**Maximum atomic spin moment and density of states near the Fermi level across a set of films that contain nickel**

In the following table, 9 films that contain nickel are compared by their maximum atomic spin moment and density of states near the Fermi level. These values come from calculations with PBEsol in VASP.

| crystal | crystal structure | film | max. spin moment of an atom (μB) | DOS within 0.2 eV of the Fermi level (states/eV per atom) |
|---|---|---|---|---|
| Fe2CoNi2(110) | I4/mmm | 3.5 Å | 2.8 | 1.3 |
| Ni4Pd2Pt3(001) | – | 12 Å, Pd at the surface | 0.7 | 1.6 |
| Ni3Ru2(001) | – | 9 Å, Ru at the surface | 0.4 | 1.6 |
| Ni2Cu2Ru(001) | C2/m | 8.1 Å | 0.8 | 1.1 |
| Fe3Ni2Pt(100) | Cmmm | 7.2 Å | 3.0 | 1.0 |
| Ni3Pd(100) | Pmmn | 6.2 Å | 0.8 | 2.0 |
| CoNi2(100) | C2/m | 6.0 Å | 1.7 | 1.5 |
| FeCoNi(010) | Imm2 | 7.0 Å | 2.8 | 1.2 |
| FeCo2Ni2Pt(001) | – | 10 Å, Fe at the surface | 3.0 | 1.0 |

- On the whole, the maximum atomic spin moment tends to be smaller where the density of states near the Fermi level is higher.
- Fe2CoNi2(110) and Ni2Cu2Ru(001) go against this tendency. Fe2CoNi2(110) has the higher density of states near the Fermi level of the two (1.3 states/eV per atom against 1.1 states/eV per atom), but its maximum atomic spin moment (2.8 μB) is larger than that of Ni2Cu2Ru(001) (0.8 μB).
- The mean maximum atomic spin moment is 2.9 μB for the 4 crystals that contain iron and 0.9 μB for the others.